Values of band gaps in crystals of space group P-4m2

Here are 13 crystals of space group P-4m2 with their band gaps. The values were calculated with r2SCAN, using GPAW 26.7.0. The structures were not relaxed with the same method. That step had been done with PBEsol beforehand. Only the mean atomic mass is not a calculated value here. It is taken from the formula of each crystal.

```
crystal     mean atomic mass (u)  band gap (eV)
TaSiC2                     58.26           0.00
Co2NCl                     41.83           0.00
Mn2Au3Ir3                 159.68           0.00
Mn3Pt                      89.97           0.00
WSiC2                      58.99           0.00
Mn4Co2SiPb                 71.61           0.00
HgCdSe2                   117.74           0.23
CdHgS2                     94.28           0.70
TiSnC2                     47.65           1.06
Zr2Co2BiSb                105.18           1.18
AlInAs2                    72.91           1.23
YScN2                      40.47           2.16
TaAlO4                     45.32           3.52
```

If you separate out the 3 crystals that contain silicon, their mean band gap is 0.00 eV, compared with 1.01 eV for the rest. There is no clear pattern linking the band gap to the mean atomic mass in these data.